Here we look at 12 films that contain oxygen. Their work function, density of states near the Fermi level and surface energy, given in the table, come from calculations with PBEsol carried out in Quantum ESPRESSO.

```
crystal	crystal structure	film	work function (eV)	DOS within 0.2 eV of the Fermi level (states/eV per atom)	surface energy (J/m²)
Ti2CO(10-10)	R-3m	3.5 Å	3.118	0.652	2.63
TiO(100)	C2/m	7.9 Å	3.298	0.696	2.33
WO2(100)	rutile	5.0 Å	6.242	0.524	1.99
TcO2(010)	P2_1/c	7.1 Å	5.653	0.590	1.81
VAlO3(0001)	R-3	18.2 Å	3.447	0.651	1.70
InAuO2(10-10)	R-3m	5.7 Å	5.746	0.667	1.28
PtRhO4(010)	Cmmm	12.8 Å	6.618	0.602	1.08
SrFe2O3(100)	Cmmm	5.8 Å	3.164	0.600	0.92
ZnCuO2(11-20)	P3m1	6.4 Å	5.698	0.588	0.88
CuO(101)	P4_2/mmc	7.5 Å	5.435	0.695	0.75
TiCoO3(0001)	R-3	4.6 Å	5.330	0.429	0.74
CuSnO2(100)	P4/nmm	5.7 Å	4.758	0.397	0.54
```

The work function ranges from 3.118 eV for Ti2CO(10-10) up to 6.618 eV for PtRhO4(010). No clear connection between the density of states near the Fermi level and the work function can be read from these values. A similar density of states near the Fermi level does not guarantee a similar work function. For TiO(100) and CuO(101) the density of states near the Fermi level is 0.696 states/eV per atom and 0.695 states/eV per atom, but the work function is 3.298 eV and 5.435 eV.